Using FLEUR MaX-R8.1 at the LDA (VWN) level, we computed the effective electron mass and effective hole mass of 10 crystals of three elements. The table collects these results. The crystal structures had been relaxed with PBE+D3(BJ) before these calculations. The mean atomic mass is included for comparison. It is taken from the formula and does not depend on the calculations.

```
crystal  structure  mean atomic mass (u)  electron mass (mₑ)  hole mass (mₑ)
HgSnS3         R-3                  83.1                 0.1            0.40
LiGaBr4       Cmmm                  66.0                 0.2            1.04
LiInBr4       Cmmm                  73.6                 0.3            1.13
LiAlBr4       Cmmm                  58.9                 0.3            1.03
Al2TeSe        R3m                  65.1                 0.3            0.31
ZrIN          Pmmn                  77.4                 0.4            0.36
PtSn2S6      P-3m1                  69.4                 0.4            1.77
MgZnCl4       P2/m                  38.6                 0.4            1.34
MoTeSe      P6_3mc                 100.8                 0.5            1.08
Zr2SeS3       P3m1                  59.6                 0.6            0.29
```

We looked for a link between the effective hole mass and the mean atomic mass in this table and found none that is clear. Split the table into the 3 crystals that contain selenium and the rest. The mean effective hole mass is 0.56 mₑ in the first group and 1.01 mₑ in the second. In the series LiAlBr4 1.03 mₑ, LiGaBr4 1.04 mₑ, LiInBr4 1.13 mₑ, one element moves down its group of the periodic table, and the effective hole mass rises at each step.